**A table of calculated volume per atom and density for crystals of space group Pm-3n**

Using the unnamed code and r2SCAN, we determined the volume per atom and density of 12 crystals of space group Pm-3n. The table summarizes these results. The column for mean atomic mass followed from the composition alone and did not depend on the calculations.

```
crystal	volume per atom (Å³)	density (g/cm³)	mean atomic mass (u)
K	76.5	0.85	39.10
Ba	66.9	3.41	137.33
Sc	25.8	2.89	44.96
Mg	23.1	1.75	24.30
Li	21.0	0.55	6.94
Se	20.8	6.31	78.97
Nb3Sn	18.7	8.84	99.36
Ta	18.5	16.24	180.95
S	16.3	3.27	32.06
Mo	15.9	10.04	95.95
Pt	15.9	20.43	195.08
V	13.5	6.26	50.94
```

Across the table, the volume per atom mostly decreased where the density increased. Against this tendency, the density of Ta (16.24 g/cm³) exceeded that of V (6.26 g/cm³), while the volume per atom of Ta, at 18.5 Å³, was larger than that of V, at 13.5 Å³. Despite a larger volume per atom, Ta was denser than V. This was explained by the heavier atoms of Ta, with a mean atomic mass of 180.95 u compared with 50.94 u, as density is mean atomic mass over volume per atom.